# Table of density and mean nearest-neighbour distance for crystals that contain antimony

Below are 6 crystals that contain antimony with their density and mean nearest-neighbour distance. The values come from r2SCAN calculations run in VASP. The mean atomic mass comes from the formula alone, not from the calculations.

| crystal | density (g/cm³) | mean nearest-neighbour distance (Å) | mean atomic mass (u) |
|---|---|---|---|
| In4SbP2N (P-4m2) | 5.51 | 2.4781 | 82 |
| LiSbSe2 (I4_1/amd) | 5.19 | 2.8286 | 72 |
| LaPtSb (half-Heusler) | 9.48 | 2.9600 | 152 |
| NaSb2 (C2/m) | 4.43 | 2.9658 | 89 |
| K3SbBr6 (Fm-3m) | 2.97 | 3.0836 | 72 |
| KNa5Sb2 (P3m1) | 2.64 | 3.1621 | 50 |

The mean nearest-neighbour distance mostly runs against the density. A higher density usually comes with a smaller mean nearest-neighbour distance. Compare LaPtSb with In4SbP2N. With 9.48 g/cm³ against 5.51 g/cm³, LaPtSb has the higher density. Its mean nearest-neighbour distance, however, is larger, at 2.9600 Å against 2.4781 Å. Among these crystals, KNa5Sb2 has the largest mean nearest-neighbour distance (3.1621 Å) and In4SbP2N the smallest mean nearest-neighbour distance (2.4781 Å).